# Computed Young's modulus, elastic constant C33 and maximum zone-centre phonon frequency without LO shift for crystals that contain chlorine

The table covers 12 crystals that contain chlorine. Their Young's modulus, elastic constant C33 and maximum zone-centre phonon frequency without LO shift were obtained from calculations with MACE-MPA-0+D3(BJ) in MACE.

| crystal | structure | Young's modulus (GPa) | C33 (GPa) | max. phonon at Γ, no LO shift (cm⁻¹) |
|---|---|---|---|---|
| BiSbI3Cl3 | P3 | 9.89 | 6.25 | 230.5 |
| HfCdCl6 | R3 | 18.85 | 18.49 | 312.1 |
| Li4I3Cl | P3m1 | 16.18 | 18.79 | 410.9 |
| Li2ReCl6 | R-3 | 19.92 | 20.30 | 323.2 |
| Cu2ICl | P4mm | 30.25 | 32.88 | 192.0 |
| Hf2BrN2Cl | R3m | 64.15 | 39.99 | 598.4 |
| Na2ScH4ClO4 | P4/nmm | 22.51 | 40.28 | 3514.8 |
| CsBaBr2Cl | P4/mmm | 17.90 | 47.34 | 214.5 |
| Cs2BaPbCl6 | P4/mmm | 23.19 | 51.95 | 258.7 |
| Na4BrCl3 | I4/mmm | 38.05 | 54.43 | 196.6 |
| LiAgCl2 | P4/mmm | 33.90 | 61.80 | 212.9 |
| NaAgCl2 | P4/mmm | 33.30 | 63.73 | 194.1 |

The highest Young's modulus belongs to Hf2BrN2Cl and the lowest Young's modulus to BiSbI3Cl3. Across the table, elastic constant C33 and Young's modulus largely rise together. CsBaBr2Cl and Cu2ICl do not follow this: CsBaBr2Cl has the higher elastic constant C33 (47.34 GPa against 32.88 GPa), but its Young's modulus is lower (17.90 GPa against 30.25 GPa). Crystals that contain bromine, 3 in total, average 40.03 GPa in Young's modulus. The remaining crystals average 23.11 GPa. For Hf2BrN2Cl and Na2ScH4ClO4 the elastic constant C33 nearly matches (39.99 GPa, 40.28 GPa), while the Young's modulus clearly does not (64.15 GPa, 22.51 GPa).